Listed here are 9 crystals of space group Fmm2 together with their lattice parameter b and Poisson's ratio. The calculations used GFN1-xTB as implemented in tblite.

```
crystal          b (Å)  Poisson's ratio
Al2Ga2AsP3      7.9368             0.26
Al2Ga2As3P      7.9982             0.29
Ga3InAs2P2      8.1235             0.30
Al2Ga5InSb2P6   8.1549             0.30
Si2Ge3Sn3       8.4867             0.34
Si3Sn           9.7775             0.35
Si2GeSn         9.8166             0.36
Ge3Sn          10.0107             0.36
Si9Ge2Sn       11.9928             0.33
```

The mean Poisson's ratio is 0.35 among the 5 crystals that contain tin and 0.29 among the others. On the whole, lattice parameter b follows Poisson's ratio: where the Poisson's ratio is higher, the lattice parameter b tends to be larger. Si3Sn and Si9Ge2Sn go against this: Si3Sn has the higher Poisson's ratio of the two (0.35 against 0.33), yet its lattice parameter b is smaller, 9.7775 Å against 11.9928 Å.